### Calculated values of density of states near the Fermi level and lattice parameter a for a set of crystals of space group P-6m2 that contain selenium

Here you will find 13 crystals of space group P-6m2 that contain selenium together with their density of states near the Fermi level and lattice parameter a. Every value comes from an r2SCAN calculation run in VASP 6.6.1.

| crystal | DOS within 0.2 eV of the Fermi level (states/eV per atom) | a (Å) |
|---|---|---|
| Cd4P2Se | 0.04 | 4.468 |
| Cd4As2Se | 0.07 | 4.571 |
| Li6SeC | 0.08 | 4.065 |
| Cd4Sb2Se | 0.13 | 4.769 |
| Na4SrSeC | 0.19 | 4.782 |
| Cd3Te2Se | 0.22 | 4.173 |
| TaInSe2 | 0.41 | 3.440 |
| TaPbSe2 | 0.41 | 3.470 |
| BaTaSe2 | 0.43 | 3.621 |
| SrTaSe2 | 0.53 | 3.630 |
| Cu2TeSe | 0.55 | 3.985 |
| Cu4As2Se | 0.59 | 3.941 |
| ZrTaSe2 | 1.02 | 3.376 |

Crystals with a larger lattice parameter a tend to have a lower density of states near the Fermi level, though not in every case. An example that goes the other way: the lattice parameter a of Cu4As2Se (3.941 Å) is larger than that of TaInSe2 (3.440 Å), and still Cu4As2Se has a higher density of states near the Fermi level, 0.59 states/eV per atom compared with 0.41 states/eV per atom. A further case is Cu2TeSe compared with TaPbSe2. Here Cu2TeSe has the larger lattice parameter a, 3.985 Å against 3.470 Å, and still its density of states near the Fermi level (0.55 states/eV per atom) is higher than that of TaPbSe2 (0.41 states/eV per atom). The highest density of states near the Fermi level in this set belongs to ZrTaSe2 (1.02 states/eV per atom). The lowest belongs to Cd4P2Se (0.04 states/eV per atom). The density of states near the Fermi level increases step by step through Cd4P2Se 0.04 states/eV per atom, Cd4As2Se 0.07 states/eV per atom, Cd4Sb2Se 0.13 states/eV per atom, a series in which only one element changes, down a single group.